## Crystals that contain magnesium: longitudinal speed of sound, Poisson's ratio and elastic constant C33

Below are 9 crystals that contain magnesium with their longitudinal speed of sound, Poisson's ratio and elastic constant C33. The values come from calculations with LDA, run in Quantum ESPRESSO.

| crystal | structure | longitudinal speed of sound (km/s) | Poisson's ratio | C33 (GPa) |
|---|---|---|---|---|
| MgPb2S3 | P-3m1 | 4.18 | 0.2876 | 111 |
| Mg3ZnO4 | R-3m | 8.52 | 0.2478 | 363 |
| MgBe2As2 | P-3m1 | 6.03 | 0.2539 | 168 |
| MgGeN2 | I-42d | 7.81 | 0.2857 | 189 |
| MgHgS2 | R3m | 4.07 | 0.3795 | 91 |
| MgH2 | rutile | 8.16 | 0.2439 | 139 |
| MgBe2P2 | P-3m1 | 8.47 | 0.2341 | 193 |
| MgBe2N2 | P-3m1 | 11.91 | 0.1527 | 448 |
| MgTe | wurtzite | 3.74 | 0.3638 | 61 |

Crystals with a higher longitudinal speed of sound mostly have a higher elastic constant C33. One exception is MgH2. It has a higher longitudinal speed of sound than MgBe2As2 (8.16 km/s against 6.03 km/s), but a lower elastic constant C33 (139 GPa against 168 GPa). The elastic constant C33 is highest for MgBe2N2 (448 GPa) and lowest for MgTe (61 GPa). Split the table into the 3 crystals that contain beryllium and the rest. The mean elastic constant C33 is 270 GPa for the first group and 159 GPa for the second. Consider MgBe2N2 448 GPa, MgBe2P2 193 GPa, MgBe2As2 168 GPa. One element goes down a group from each crystal to the next. The elastic constant C33 falls every time.